## Crystals that contain oxygen compared by formation energies

For 10 crystals that contain oxygen, the formation energies were calculated with r2SCAN, using GPAW 26.7.0, and the results are collected in the following table. It should be kept in mind that the mean atomic mass is determined by the formula, not by the calculations.

| crystal | structure | formation energy (eV/atom) | mean atomic mass (u) |
|---|---|---|---|
| Mg2SO | P4/mmm | −1.9366 | 24.17 |
| CaTiO3 | I4/mcm | −3.4079 | 27.19 |
| MgMn2O4 | I4_1/a | −2.2985 | 28.31 |
| Mg3Zn2CdO6 | Pm | −2.1279 | 34.34 |
| TaNb2VO10 | Cm | −2.7780 | 41.26 |
| Sr2ZrSnO6 | P4/mcc | −3.0490 | 48.12 |
| HfNb2O6 | P4_2/mnm | −3.0671 | 51.14 |
| Hf2TiMoO8 | Pmm2 | −3.1112 | 52.40 |
| RbTa2O5 | Cmmm | −2.8103 | 65.92 |
| VAu3O4 | I-42m | −0.6572 | 88.23 |

Within this set, the highest formation energy belongs to VAu3O4 (−0.6572 eV/atom), while the lowest formation energy is found for CaTiO3 (−3.4079 eV/atom). No clear relation between the formation energy and the mean atomic mass is evident in this table.